## Calculated density of states near the Fermi level, work function and mean nearest-neighbour distance of films with (110) faces that contain molybdenum

The values in the table are the density of states near the Fermi level, work function and mean nearest-neighbour distance of 6 films with (110) faces that contain molybdenum, each calculated with LDA in CP2K.

```
crystal       crystal structure    film  DOS within 0.2 eV of the Fermi level (states/eV per atom)  work function (eV)  mean nearest-neighbour distance (Å)
MoSi2(110)               I4/mmm   4.6 Å                                                       0.70               4.676                                 2.50
TiMoSi4(110)               F222   6.1 Å                                                       0.60               4.516                                 2.42
MoSiGe(110)                I4mm  11.5 Å                                                       0.52               4.599                                 2.54
Mo(110)                     bcc  11.2 Å                                                       0.79               5.088                                 2.63
CoNiMo2(110)               Pmmm   6.5 Å                                                       1.26               5.382                                 2.52
Ti2AlMo(110)            Heusler   4.4 Å                                                       1.55               4.476                                 2.55
```

Across these crystals, the mean nearest-neighbour distance and the work function appeared to vary independently. The 3 crystals that contain silicon had a mean work function of 4.597 eV, the rest one of 4.982 eV. The largest work function belonged to CoNiMo2(110) (5.382 eV), the smallest to Ti2AlMo(110) (4.476 eV).